Calculated mean nearest-neighbour distance and maximum zone-centre phonon frequency without LO shift of crystals of space group C2/m that contain oxygen

In this section we turn to 9 crystals of space group C2/m that contain oxygen, whose mean nearest-neighbour distance and maximum zone-centre phonon frequency without LO shift were calculated with PBEsol using SIESTA and are set out in the table below. Of the quantities in the table, only the mean atomic mass is not a calculated result, being given by the formula of each crystal.

```
crystal    mean atomic mass (u)  mean nearest-neighbour distance (Å)  max. phonon at Γ, no LO shift (cm⁻¹)
Nb2O5                     37.97                               1.8634                                 956.2
Ta2SO4                    65.42                               1.9667                                 940.8
MgTiO3                    24.03                               1.8999                                 847.2
Ca2LaTaO6                 49.60                               2.0994                                 767.1
NbMo3O8                   42.40                               1.9733                                 722.8
Ta3NbO8                   63.65                               2.0081                                 692.8
Mg3ZnO4                   25.29                               2.1123                                 544.4
Bi4PClO4                  96.63                               2.4374                                 487.5
Bi4PBrO4                 101.08                               2.4501                                 481.1
```

The mean nearest-neighbour distance broadly moves against the maximum zone-centre phonon frequency without LO shift, so that crystals whose maximum zone-centre phonon frequency without LO shift is higher tend to have a mean nearest-neighbour distance that is smaller. A departure from this tendency is seen for Ta2SO4 and MgTiO3. Of the two, Ta2SO4 has the higher maximum zone-centre phonon frequency without LO shift, 940.8 cm⁻¹ compared with 847.2 cm⁻¹, whereas its mean nearest-neighbour distance, 1.9667 Å, is larger than the 1.8999 Å of MgTiO3. Among these crystals the maximum zone-centre phonon frequency without LO shift is highest for Nb2O5, at 956.2 cm⁻¹, and lowest for Bi4PBrO4, at 481.1 cm⁻¹.